**Hydrogen-doped crystals: change in volume per atom, distance to the site's neighbours, maximum atomic spin moment and maximum gap near the Fermi level**

Below are PBEsol results for 6 hydrogen-doped crystals. The calculations were run in the unnamed code and give the change in volume per atom, distance to the site's neighbours, maximum atomic spin moment and maximum gap near the Fermi level of each crystal.

```
crystal,crystal structure,defect,change in volume (%),mean distance to neighbours (Å),max. spin moment of an atom (μB),max. gap near the Fermi level (eV)
VTlO3,Pbcm,"H-doped, cell of 40 atoms",-0.4,1.68,0.535,2.2
SiO2,P4_12_12,"H-doped, cell of 48 atoms",3.0,1.80,0.133,3.2
GeO2,P4_12_12,"H-doped, cell of 24 atoms",2.6,1.77,0.102,2.2
Ca2SiO4,I4/mmm,"H-doped, cell of 35 atoms",1.0,1.83,0.095,4.2
Y2O3,Ia-3,"H-doped, cell of 40 atoms",0.2,2.34,0.057,3.5
ThO2,fluorite,"H-doped, cell of 24 atoms",0.0,2.43,0.044,4.0
```

The maximum atomic spin moment generally decreases with increasing distance to the site's neighbours. This holds for most, though not necessarily all, of the crystals. Compare H-doped SiO2 with H-doped GeO2. The distance to the site's neighbours is 1.80 Å for H-doped SiO2 and 1.77 Å for H-doped GeO2. The maximum atomic spin moment, however, is 0.133 μB for H-doped SiO2 and 0.102 μB for H-doped GeO2, so that of H-doped SiO2 is larger. Of all crystals listed, H-doped VTlO3 has the largest maximum atomic spin moment (0.535 μB). H-doped ThO2 has the smallest maximum atomic spin moment (0.044 μB).